### Crystals that contain silicon: maximum atomic spin moments

Using PBEsol in FLEUR MaX-R8.1, the maximum atomic spin moments were calculated for 13 crystals that contain silicon, and these values make up the table below. All calculations were done on structures that had previously been relaxed with PBE. It should be said that the mean atomic mass does not come from the calculations but simply from the formula of each crystal.

| crystal | structure | mean atomic mass (u) | max. spin moment of an atom (μB) |
|---|---|---|---|
| Ru4SiPb | P-6m2 | 107 | 0.5 |
| NdAuIrSi3 | P-6m2 | 103 | 3.3 |
| Fe2Co4SiPb | R-3m | 73 | 2.7 |
| Hf2CoNi3Si4 | C222 | 70 | 0.5 |
| TbRhSi3 | I4mm | 69 | 5.8 |
| Co2Ni2PtSi3 | Pm | 64 | 0.8 |
| LaMn2Si2 | I4/mmm | 61 | 1.9 |
| MnCo2Si | Heusler | 50 | 2.9 |
| MnCoNiSi | F-43m | 50 | 3.1 |
| Co3RuSi4 | R3 | 49 | 0.1 |
| FeSi | NiAs type | 42 | 0.8 |
| VSi | zinc blende | 40 | 0.5 |
| CrSi2 | fluorite | 36 | 2.3 |

In this table, the maximum atomic spin moment and the mean atomic mass do not seem to be related in any clear way.